We calculated the shear modulus, bulk modulus and c-axis Drude plasma energy for 10 crystals that contain ruthenium with PBEsol in VASP 6.6.1. The results are given in the table.

| crystal | structure | shear modulus (GPa) | bulk modulus (GPa) | c-axis Drude plasma energy (eV) |
|---|---|---|---|---|
| CuAgRu | P3m1 | 61.45 | 191.82 | 4.94 |
| NbRuMo2 | P4/mmm | 94.31 | 263.95 | 6.23 |
| TiNbPtRu | P4mm | 80.05 | 234.50 | 2.26 |
| NbCuPtRu | P4mm | 85.66 | 245.30 | 3.26 |
| TaAlRhRu | P4mm | 94.03 | 235.27 | 5.17 |
| PtRu5 | P-6m2 | 170.87 | 334.80 | 5.93 |
| HfRu | CsCl type | 105.02 | 216.56 | 4.51 |
| PtRu2 | CdI2 type | 171.63 | 315.84 | 6.20 |
| AuRu | WC type | 63.89 | 246.27 | 6.82 |
| Ru2WMo | P4/mmm | 130.99 | 317.89 | 7.73 |

- The table showed a tendency for the bulk modulus to be higher in crystals whose c-axis Drude plasma energy was higher.
- For AuRu compared with PtRu5, the tendency was reversed. The c-axis Drude plasma energy was 6.82 eV against 5.93 eV, while the bulk modulus was 246.27 GPa against 334.80 GPa, so AuRu had the higher c-axis Drude plasma energy and still the lower bulk modulus.
- The comparison of CuAgRu and TiNbPtRu gave a further exception. For CuAgRu the c-axis Drude plasma energy came out higher, at 4.94 eV against 2.26 eV, and the bulk modulus came out lower, at 191.82 GPa against 234.50 GPa.
- The 3 crystals that contain niobium had a mean c-axis Drude plasma energy of 3.92 eV, against 5.90 eV for the rest.
- The c-axis Drude plasma energy was highest for Ru2WMo and lowest for TiNbPtRu, with values of 7.73 eV and 2.26 eV.